Distance to the site's neighbours, density of states near the Fermi level, substitution energy and change in volume per atom of arsenic-doped crystals

This section reports calculated distance to the site's neighbours, density of states near the Fermi level, substitution energy and change in volume per atom for 8 arsenic-doped crystals. All values come from r2SCAN calculations carried out in the unnamed plane-wave code.

| crystal | crystal structure | defect | mean distance to neighbours (Å) | DOS within 0.4 eV of the Fermi level (states/eV per atom) | substitution energy (eV) | change in volume (%) |
|---|---|---|---|---|---|---|
| Ag5HgSn2 | Pm | As-doped, cell of 32 atoms | 3.0186 | 0.3 | 0.3 | −0.6 |
| Cu2GeS3 | Imm2 | As-doped, cell of 30 atoms | 2.3294 | 0.2 | 1.4 | 1.0 |
| Ba5Si3 | P4/ncc | As-doped, cell of 32 atoms | 2.5134 | 0.5 | −1.6 | −0.2 |
| Ti6C5N | C2/m | As-doped, cell of 36 atoms | 2.3566 | 0.2 | 2.8 | 3.8 |
| Th3YP8 | Pm | As-doped, cell of 24 atoms | 2.9783 | 0.4 | 0.0 | 0.6 |
| Ge3C | R3m | As-doped, cell of 48 atoms | 2.4204 | 0.1 | 1.0 | 0.5 |
| Nb5Si3 | P6_3/mcm | As-doped, cell of 32 atoms | 2.8281 | 0.6 | 0.0 | 0.3 |
| TiPt3Si4 | Pm | As-doped, cell of 32 atoms | 2.6864 | 0.5 | 0.4 | 0.9 |

Taken as a whole, the table suggests that a lower density of states near the Fermi level usually accompanies a higher substitution energy. An exception is As-doped Ti6C5N compared with As-doped Ge3C: although the substitution energy of As-doped Ti6C5N is higher (2.8 eV against 1.0 eV), its density of states near the Fermi level is higher (0.2 states/eV per atom against 0.1 states/eV per atom). Of the crystals listed, As-doped Nb5Si3 has the highest density of states near the Fermi level, at 0.6 states/eV per atom, and As-doped Ge3C the lowest density of states near the Fermi level, at 0.1 states/eV per atom. Among the crystals that contain silicon, 3 in all, the mean density of states near the Fermi level comes to 0.5 states/eV per atom, whereas the other entries give a mean of 0.2 states/eV per atom. Defect energies are given for neutral defects, with atoms exchanged with the pure elements.